Point defects in crystals that contain zinc: change in volume per atom, distance to the site's neighbours and density of states near the Fermi level

Below are 8 point defects in crystals that contain zinc with their change in volume per atom, distance to the site's neighbours and density of states near the Fermi level. We computed them with PBEsol, using SIESTA.

| crystal | crystal structure | defect | change in volume (%) | mean distance to neighbours (Å) | DOS within 0.4 eV of the Fermi level (states/eV per atom) |
|---|---|---|---|---|---|
| Zn2GaCuSe4 | R3m | 25% Al, +1% biaxial strain in the (0001) plane | 4.86 | 2.4857 | 0.306 |
| ZnGeH6 | R-3 | Sb-doped, cell of 32 atoms | 9.02 | 1.8802 | 0.132 |
| Ca3ZnCu2O6 | P2/m | 16.7% N | 4.55 | 1.7900 | 0.339 |
| MnZn | CsCl type | 25% Ga | -0.03 | 2.5473 | 0.653 |
| ScZn3 | P6_3/mmc | 25% Hf | -0.57 | 2.8030 | 0.419 |
| LiZn3 | P6_3/mmc | Ga-doped, cell of 24 atoms | 1.64 | 2.7029 | 0.196 |
| ZnCuO2 | P3m1 | 25% Bi | 7.04 | 2.2562 | 0.536 |
| ZnPt | P4/mmm | 12.5% Pd | -0.35 | 2.7065 | 0.206 |

A larger distance to the site's neighbours tends to go with a smaller change in volume per atom. The trend fails for ZnCuO2 with 25% Bi and Ca3ZnCu2O6 with 16.7% N. ZnCuO2 with 25% Bi has the larger distance to the site's neighbours of the two, 2.2562 Å against 1.7900 Å. Still, its change in volume per atom is larger, at 7.04 % against 4.55 %. The largest distance to the site's neighbours is found for ScZn3 with 25% Hf (2.8030 Å), the smallest distance to the site's neighbours for Ca3ZnCu2O6 with 16.7% N (1.7900 Å). Of the crystals, 3 contain copper. Their mean distance to the site's neighbours is 2.1773 Å, against 2.5280 Å for the others.